Using rVV10 in VASP, I worked out the mean nearest-neighbour distance, lattice parameter c and lattice parameter b for 6 crystals of space group Pmmn, and these calculated values make up the table below.

```
crystal  mean nearest-neighbour distance (Å)  c (Å)  b (Å)
TiClO                                 2.1559  7.458   4.03
CoSBr                                 2.3220  7.829   4.47
CrSBr                                 2.4520  7.928   4.77
CdHgO2                                2.3971  6.976   4.83
GaSBr                                 2.4868  7.591   5.19
LuSBr                                 2.7155  7.948   5.31
```

Of the crystals in the table, LuSBr has the largest mean nearest-neighbour distance (2.7155 Å) and TiClO has the smallest mean nearest-neighbour distance (2.1559 Å). The data suggest that the lattice parameter b tends to increase with the mean nearest-neighbour distance, even if not every crystal follows this. CrSBr and CdHgO2 are a case where the tendency fails, since CrSBr has the larger mean nearest-neighbour distance (2.4520 Å compared with 2.3971 Å) but a lattice parameter b that is smaller (4.77 Å compared with 4.83 Å).